## Calculated longitudinal speed of sound, mean nearest-neighbour distance and Young's modulus of crystals that contain selenium

Calculated values of the longitudinal speed of sound, mean nearest-neighbour distance and Young's modulus are given below for 7 crystals that contain selenium. They were obtained with MACE-MPA-0, using MACE.

| crystal | longitudinal speed of sound (km/s) | mean nearest-neighbour distance (Å) | Young's modulus (GPa) |
|---|---|---|---|
| Cd4Te2SeS (P3m1) | 3.26 | 2.7219 | 35.4 |
| ZnSnSe2 (R-3m) | 3.64 | 2.8015 | 47.0 |
| Sc2TeSeO (P1) | 3.85 | 2.4395 | 58.5 |
| Zn4TeSeS2 (P3m1) | 4.23 | 2.4118 | 60.3 |
| Zn6Se5S (C2/m) | 4.46 | 2.6150 | 93.1 |
| La8SeS7O4 (P1) | 4.61 | 2.6041 | 81.7 |
| Si3GeP4SeO (P1) | 5.14 | 2.1025 | 68.2 |

Of all entries, the mean nearest-neighbour distance of ZnSnSe2 is the largest, with 2.8015 Å. The mean nearest-neighbour distance of Si3GeP4SeO is the smallest, with 2.1025 Å. As a rule, though not without exceptions, the crystals with the higher longitudinal speeds of sound are those with the smaller mean nearest-neighbour distances. Comparison of Zn6Se5S with Sc2TeSeO shows a departure from this pattern. The longitudinal speed of sound of Zn6Se5S is higher (4.46 km/s compared with 3.85 km/s), whereas its mean nearest-neighbour distance is larger (2.6150 Å compared with 2.4395 Å). A further exception is provided by La8SeS7O4 and Zn4TeSeS2. The higher longitudinal speed of sound is found for La8SeS7O4 (4.61 km/s against 4.23 km/s), yet its mean nearest-neighbour distance of 2.6041 Å is larger than the 2.4118 Å obtained for Zn4TeSeS2. Calculations of this kind do not show whether all of these crystals can be made, and some of them exist only on paper.